Debye temperature, volume per atom, elastic constant C12 and elastic constant C33 of crystals that contain aluminium

All Debye temperature, volume per atom, elastic constant C12 and elastic constant C33 values in the following table come from SevenNet-l3i5 calculations in SevenNet 0.13.0. The table covers 15 crystals that contain aluminium.

| crystal | structure | elastic Debye temperature (K) | volume per atom (Å³) | C12 (GPa) | C33 (GPa) |
|---|---|---|---|---|---|
| GaAlN2 | P3m1 | 698.89 | 11.17 | 128.0 | 351.1 |
| AlGa2N3 | I-4m2 | 643.15 | 11.36 | 50.0 | 245.8 |
| Y2TiAlO6 | P4/mmm | 570.95 | 11.01 | 174.0 | 373.9 |
| Ti3Al2Mo3C4 | P3m1 | 527.07 | 12.58 | 126.2 | 291.8 |
| Al4Co2RhRu | I4/mmm | 487.36 | 12.65 | 133.4 | 282.2 |
| ScAlCu2O4 | P-3m1 | 484.96 | 11.62 | 84.0 | 465.8 |
| Al2AsP | R-3m | 407.02 | 17.26 | 58.0 | 141.8 |
| TiAlBi2O6 | P4/mmm | 399.49 | 11.63 | 134.3 | 272.2 |
| AlBAs2 | R3m | 354.15 | 18.90 | 45.0 | 169.5 |
| Ta2Al3Rh | P6_3/mmc | 330.90 | 15.57 | 123.3 | 277.0 |
| Al4GaSb3P2 | R3m | 286.42 | 25.90 | 36.2 | 101.2 |
| Al2SbAs | P3m1 | 272.28 | 26.95 | 37.1 | 98.1 |
| Al2SbAs | P-4m2 | 270.61 | 27.23 | 35.6 | 87.2 |
| AlTlSeS | R3m | 214.28 | 22.85 | 35.6 | 63.8 |
| AlGa3In2Sb6 | P3m1 | 180.13 | 32.22 | 22.6 | 56.2 |

The highest elastic constant C33 in the table belongs to ScAlCu2O4 (465.8 GPa), the lowest to AlGa3In2Sb6 (56.2 GPa). Crystals with a higher elastic constant C33 mostly have a smaller volume per atom. Among the exceptions I count Ti3Al2Mo3C4 and AlGa2N3. Here the crystal with the higher elastic constant C33, Ti3Al2Mo3C4 (291.8 GPa against 245.8 GPa), has the larger volume per atom (12.58 Å³ against 11.36 Å³). If I take only the 3 crystals that contain oxygen, the mean elastic constant C33 is 370.6 GPa. Without them it is 180.5 GPa.